**Crystals that contain scandium: mean nearest-neighbour distance, density and band gap**

Here are the calculated mean nearest-neighbour distance, density and band gap of 17 crystals that contain scandium. Method: PBE, run in Quantum ESPRESSO.

| crystal | structure | mean nearest-neighbour distance (Å) | density (g/cm³) | band gap (eV) |
|---|---|---|---|---|
| Sc2ZrRu3P3 | Amm2 | 2.5356 | 7.04 | 0.000 |
| ScZr3N | Cmcm | 2.3971 | 5.72 | 0.000 |
| ScPt | CsCl type | 2.8561 | 11.11 | 0.000 |
| ScTaGe2Pb2 | C2 | 2.8572 | 10.27 | 0.000 |
| ScGa2B3P6 | P3m1 | 2.1358 | 3.38 | 0.000 |
| ScAlAsP | Pmn2_1 | 2.4465 | 3.21 | 0.000 |
| Sc2Pt | Pnma | 2.7001 | 7.68 | 0.000 |
| ScGeSbTe4 | I-4m2 | 2.9543 | 5.71 | 0.000 |
| Sc3InN4 | Pmmm | 2.2582 | 5.34 | 0.753 |
| Sc4GaInN6 | Pmmm | 2.2294 | 5.40 | 0.998 |
| ScGa2InN4 | R3m | 2.2050 | 6.70 | 1.111 |
| Sc2AlGaN4 | Pmm2 | 2.0056 | 4.17 | 1.423 |
| KScZr2O6 | Pmm2 | 2.0968 | 4.16 | 3.015 |
| LuScAl2O6 | P-3m1 | 1.9317 | 5.62 | 4.008 |
| La3ScO6 | R3 | 2.2323 | 5.78 | 4.043 |
| Sc2Ge2O7 | C2/m | 1.8248 | 4.08 | 4.199 |
| CaSc2Si2O8 | P-3c1 | 1.7465 | 2.70 | 4.802 |

A higher density tends to go with a larger mean nearest-neighbour distance. Not all crystals follow this. LuScAl2O6 has a higher density than ScAlAsP, 5.62 g/cm³ against 3.21 g/cm³. Its mean nearest-neighbour distance, 1.9317 Å, is still smaller than the 2.4465 Å of ScAlAsP. The same holds for Sc2ZrRu3P3 and ScGeSbTe4. Sc2ZrRu3P3 has a higher density than ScGeSbTe4 (7.04 g/cm³ and 5.71 g/cm³). Its mean nearest-neighbour distance, however, is smaller (2.5356 Å and 2.9543 Å).